Band gap, elastic constant C13, elastic constant C44 and elastic constant C11 of crystals of space group I-42m that contain tellurium

The following table gives calculated values of band gap, elastic constant C13, elastic constant C44 and elastic constant C11 for 12 crystals of space group I-42m that contain tellurium. All calculations used PBEsol and were run in the unnamed plane-wave code.

| crystal | band gap (eV) | C13 (GPa) | C44 (GPa) | C11 (GPa) |
|---|---|---|---|---|
| AlCu2AgTe4 | 0.00 | 53 | 13 | 63 |
| Cu3SbTe4 | 0.00 | 49 | 25 | 75 |
| CdAu2GeTe4 | 0.00 | 47 | 22 | 65 |
| Zn2AlAgTe4 | 1.07 | 42 | 28 | 68 |
| Mg2AlAuTe4 | 1.15 | 38 | 18 | 57 |
| Mg2AlCuTe4 | 1.43 | 38 | 20 | 58 |
| InAgHg2Te4 | 0.00 | 38 | 20 | 54 |
| Mg2AlAgTe4 | 1.66 | 36 | 18 | 54 |
| Mg2GaAgTe4 | 1.18 | 35 | 18 | 53 |
| NaZn2AlTe4 | 1.23 | 34 | 13 | 52 |
| NaMg2AlTe4 | 2.15 | 28 | 14 | 47 |
| In2HgTe4 | 0.40 | 20 | 18 | 41 |

- In general, the larger the band gap, the lower the elastic constant C13, although the trend is not strict.
- An exception: Mg2AlCuTe4 has a larger band gap than In2HgTe4 (1.43 eV and 0.40 eV), but the elastic constant C13 of Mg2AlCuTe4, 38 GPa, is higher than that of In2HgTe4, 20 GPa.
- Of the crystals in the table, 5 contain magnesium. Their mean band gap is 1.51 eV, against 0.39 eV for the others.
- In the series Mg2AlCuTe4 1.43 eV, Mg2AlAgTe4 1.66 eV, Mg2AlAuTe4 1.15 eV, one element moves down a group of the periodic table, but the band gap does not change in one direction throughout.

Whether every crystal in the list can be made is not decided by such calculations. Some of them are purely hypothetical.